**Ionisation energy and electron affinity across films with (001) faces**

Here are calculated ionisation energy and electron affinity for 17 films with (001) faces. The calculations were done with HSE06 in VASP. Before these calculations, the structures had been relaxed with r2SCAN.

| crystal | crystal structure | film | ionisation energy (eV) | electron affinity (eV) |
|---|---|---|---|---|
| Ta2CoO6(001) | P4_2/mnm | 18.0 Å | 7.4 | 3.61 |
| CaC2(001) | I4/mmm | 15.8 Å | 7.0 | 4.15 |
| SnSe(001) | rock salt | 12.0 Å | 4.5 | 3.39 |
| PbSe(001) | rock salt | 15.6 Å | 4.8 | 3.61 |
| GeSn(001) | Pmma | 6.2 Å, H-capped | 5.3 | 3.94 |
| Pb3Se2S(001) | Immm | 19.2 Å | 4.8 | 4.05 |
| Cu2S(001) | P4_32_12 | 5.2 Å | 5.3 | 3.05 |
| GaInS3(001) | C2/m | 14.0 Å | 6.2 | 5.47 |
| NaI(001) | rock salt | 12.8 Å | 6.7 | 1.91 |
| ThGeO4(001) | I4_1/a | 11.5 Å | 7.9 | 2.26 |
| In2AsP(001) | P2_13 | 11.1 Å | 5.3 | 4.18 |
| MgH2(001) | rutile | 9.0 Å | 6.2 | 1.67 |
| TiO2(001) | C2/m | 12.5 Å | 7.9 | 3.89 |
| GeO2(001) | P4_12_12 | 5.4 Å | 9.2 | 5.28 |
| BaSi2(001) | P4_332 | 11.7 Å | 3.0 | 2.95 |
| PtSbAs(001) | P2_13 | 12.4 Å | 5.1 | 4.79 |
| CdSb(001) | Pbca | 8.5 Å | 4.9 | 3.59 |

- I looked for a link between electron affinity and ionisation energy here and did not find a clear one.
- Of the entries, 4 contain oxygen. Their mean ionisation energy is 8.1 eV, while the other crystals come to 5.3 eV.
- For Ta2CoO6(001) the electron affinity is 3.61 eV and for CdSb(001) it is 3.59 eV, nearly the same, while the ionisation energy is 7.4 eV for Ta2CoO6(001) and 4.9 eV for CdSb(001).
- Ionisation energy ranges from 3.0 eV for BaSi2(001) up to 9.2 eV for GeO2(001).